Maximum zone-centre phonon frequency without LO shift, volume per atom and minimum optical phonon frequency across a set of crystals that contain scandium

For 14 crystals that contain scandium, we calculated the maximum zone-centre phonon frequency without LO shift, volume per atom and minimum optical phonon frequency with MACE-MPA-0 in MACE, and the results are listed in the table. Unlike the other columns, the mean atomic mass needs no calculation, since the formula alone fixes it.

| crystal | mean atomic mass (u) | max. phonon at Γ, no LO shift (cm⁻¹) | volume per atom (Å³) | min. optical phonon at Γ (cm⁻¹) |
|---|---|---|---|---|
| BaScSiGe (Amm2) | 71 | 246.2 | 27.2 | 96.9 |
| ScGeSbSe4 (I-4m2) | 79 | 168.6 | 25.3 | −54.7 |
| ScGaInAs3 (I4mm) | 76 | 239.2 | 22.6 | 37.3 |
| La2YScO6 (P-3m1) | 51 | 539.5 | 16.8 | −209.6 |
| Sc2HfGeO7 (Cm) | 41 | 888.1 | 13.9 | 87.8 |
| BaSc2NbO6 (R32) | 42 | 734.5 | 13.8 | −252.4 |
| LiScO2 (P4_12_12) | 21 | 618.9 | 13.3 | 35.1 |
| YSc2TiO6 (P4/mmm) | 32 | 783.1 | 12.8 | −324.0 |
| YSc2InN4 (P4mm) | 44 | 592.5 | 12.8 | 109.6 |
| ScTiBi2O6 (I4/m) | 61 | 630.6 | 12.8 | −102.3 |
| La2ScGaO6 (R-3) | 49 | 657.2 | 12.8 | 23.1 |
| Sc3InO6 (R3) | 35 | 606.7 | 12.3 | 158.5 |
| NaScO2 (I4_1/amd) | 25 | 452.1 | 11.7 | 107.2 |
| Sc2Al5BN8 (P3m1) | 22 | 1058.4 | 11.0 | −57.6 |

If we sort the table by volume per atom, BaScSiGe comes out on top with 27.2 Å³ and Sc2Al5BN8 at the bottom with 11.0 Å³. On the whole, mean atomic mass and volume per atom move in the same direction here. Crystals with a higher mean atomic mass mostly show a larger volume per atom.

ScTiBi2O6 and Sc2HfGeO7 run against this: ScTiBi2O6 has the higher mean atomic mass (61 u against 41 u), yet its volume per atom is smaller (12.8 Å³ against 13.9 Å³). It helps to group the crystals. Those that contain germanium, 3 in all, have a mean volume per atom of 22.1 Å³, while the others come to 13.9 Å³. If a negative number appears among the phonon frequencies below, it represents an imaginary frequency, and that signals that the structure is not stable in this form. It is worth remembering that these calculations do not settle whether the crystals can be made. Several of them may exist only on paper.